# Crystals of four elements: shear modulus, Debye temperature and Poisson's ratio

The table below gives calculated values of the shear modulus, Debye temperature and Poisson's ratio for 14 crystals of four elements. All calculations used MACE-MPA-0 as implemented in MACE.

```
crystal            shear modulus (GPa)  elastic Debye temperature (K)  Poisson's ratio
HfSiGeN4 (Pm)                     29.4                            316             0.40
ZnAg2SiSe4 (I-4)                  13.6                            186             0.37
MgGeAsP (P-4)                     21.3                            285             0.35
ZnCd5Se4S2 (R3)                   15.6                            195             0.34
Mg2GeH2O5 (Imm2)                  21.5                            408             0.34
PtIrSiGe (Pmn2_1)                 73.0                            318             0.33
In6Sb3As2P (Cm)                   16.2                            178             0.33
TaV2CN2 (Amm2)                   129.6                            587             0.33
Al2GaBSb4 (Pmm2)                  23.8                            248             0.32
AlIn4Sb2As3 (R3m)                 20.1                            210             0.32
TiNbW3N5 (P3m1)                  181.5                            585             0.31
Fe2Co3Ni6Ru (Cm)                  87.8                            461             0.30
Mg4CdTe4Se (R-3m)                 21.8                            232             0.29
Na3LiAl4O8 (C2)                   42.6                            580             0.27
```

At 587 K, the Debye temperature of TaV2CN2 is the highest in the table. That of In6Sb3As2P, 178 K, is the lowest. Crystals with a higher shear modulus tend to have a higher Debye temperature as well. Exceptions do occur. HfSiGeN4 has a higher shear modulus than Mg2GeH2O5 (29.4 GPa against 21.5 GPa), yet its Debye temperature is lower (316 K against 408 K). Although their shear moduli are almost equal, 21.5 GPa for Mg2GeH2O5 and 21.8 GPa for Mg4CdTe4Se, the Debye temperatures differ markedly: 408 K against 232 K.